## Calculated defect formation energy and gap between filled and empty levels of point defects in crystals that contain tellurium

r2SCAN+D3(BJ) calculations in GPAW 26.7.0 give the defect formation energy and gap between filled and empty levels of the 11 point defects in crystals that contain tellurium listed here.

| crystal | crystal structure | defect | defect formation energy (eV) | gap between filled and empty levels (eV) |
|---|---|---|---|---|
| W2MoTeS5 | Cm | S interstitial, cell of 28 atoms | 2.53 | 1.14 |
| WMoTeS3 | P3m1 | Mo-on-W antisite, cell of 24 atoms | -0.23 | 0.47 |
| Sb2Te2Se | Cm | Te vacancy (site 1 of 4), cell of 29 atoms | 1.41 | 0.45 |
| Bi2Sb2Te5Se | R3m | Bi-on-Sb antisite (next to 6 Te), cell of 30 atoms | -0.34 | 0.44 |
| Sb6Te8Se | Cm | Te vacancy (site 4 of 5), cell of 29 atoms | 1.58 | 0.30 |
| Al2Te3 | R3 | Te vacancy (site 3 of 4), cell of 29 atoms | 2.79 | 0.18 |
| Mo4TeSeS6 | Cm | S-on-Mo antisite (site 4 of 4), cell of 24 atoms | 5.38 | 0.06 |
| Mo2TeSe2S | P3m1 | F interstitial, cell of 25 atoms | -0.31 | 0.00 |
| Sb4Te5Se | C2/m | Sb vacancy (next to 1 Se and 5 Te), cell of 29 atoms | 1.61 | 0.00 |
| Ga8Te2Se3S3 | P1 | Ga vacancy (site 5 of 8), cell of 31 atoms | 2.54 | 0.00 |
| BiSb5Te5S4 | Cm | Sb vacancy (site 3 of 5), cell of 29 atoms | 1.93 | 0.00 |

Sorting by gap between filled and empty levels leaves the defect formation energy without any clear pattern. Each defect is neutral, and its energy counts atoms as exchanged with the pure elements.